## Calculated densities of states near the Fermi level across crystals of three elements

We run VASP 6.6.1 with rSCAN on 16 crystals of three elements and report their calculated densities of states near the Fermi level in the table. The crystal structures stem from an earlier LDA relaxation. The formula alone fixes the mean atomic mass, so the calculations do not affect it.

| crystal | structure | mean atomic mass (u) | DOS within 0.2 eV of the Fermi level (states/eV per atom) |
|---|---|---|---|
| GaInBi2 | R3m | 150.63 | 0.07 |
| Zn2SeS | P4/mmm | 60.45 | 0.11 |
| Zn3SeC | Pmmm | 57.42 | 0.12 |
| Al2SeO2 | I4/mmm | 32.99 | 0.13 |
| Cd5Te3Se2 | R-3m | 110.28 | 0.22 |
| AgAu5Sn2 | Pm | 166.27 | 0.24 |
| Cu5AgSn2 | Pm | 82.88 | 0.25 |
| Al3Sb2As5 | R3m | 69.91 | 0.26 |
| Hf5CN4 | R-3m | 96.05 | 0.26 |
| TaW2N3 | P-6m2 | 98.44 | 0.39 |
| TiTaO4 | P-4m2 | 48.80 | 0.45 |
| TaCo6W | P-6m2 | 89.80 | 0.87 |
| TiIrO3 | R3c | 57.62 | 0.91 |
| CdNiPt2 | C2/m | 140.32 | 0.95 |
| TaRu2N3 | P-6m2 | 70.85 | 0.96 |
| TiNbCo4 | F-43m | 62.75 | 1.40 |

The density of states near the Fermi level reaches its maximum for TiNbCo4 (1.40 states/eV per atom) and its minimum for GaInBi2 (0.07 states/eV per atom). The density of states near the Fermi level does not follow the mean atomic mass in any clear way here. For the 3 crystals that contain titanium, the mean density of states near the Fermi level is 0.92 states/eV per atom, while the remaining crystals average 0.37 states/eV per atom.